For 13 crystals of space group I4/mmm, the mean nearest-neighbour distance and density were computed with the unnamed code using r2SCAN. The values are collected in the table below. Unlike the other columns, the mean atomic mass requires no calculation, since it is fixed by the formula.

```
crystal   mean nearest-neighbour distance (Å)  mean atomic mass (u)  density (g/cm³)
Au2Pd                                  2.8087                 166.8             16.7
InTe                                   2.8952                 121.2              6.7
YAg2                                   3.0151                 101.5              7.9
TaGe3                                  2.7217                  99.7              9.7
Ga4Ag3                                 2.8771                  86.1              8.2
LuCu2Si2                               2.4625                  71.6              7.9
Ti3Pd2                                 2.6589                  71.3              7.4
TaCo2Si2                               2.3154                  71.0              9.5
CaCo2Ge2                               2.4675                  60.6              6.3
ScCu2                                  2.6569                  57.3              6.4
CoNi2Si6                               2.3000                  38.3              5.0
Sc2Si2B                                2.2053                  31.4              2.8
Be12Ni                                 2.1348                  12.8              2.6
```

The table shows a general tendency for the mean atomic mass to rise with the mean nearest-neighbour distance, even if individual crystals depart from it. The tendency is not without exceptions. Thus YAg2 has a larger mean nearest-neighbour distance than Au2Pd (3.0151 Å against 2.8087 Å), yet its mean atomic mass is lower: 101.5 u compared with 166.8 u. In the case of ScCu2 and LuCu2Si2, the trend fails as well. With 2.6569 Å, the mean nearest-neighbour distance of ScCu2 is larger than that of LuCu2Si2 (2.4625 Å), whereas the mean atomic mass of ScCu2, at 57.3 u, is lower than the 71.6 u of LuCu2Si2.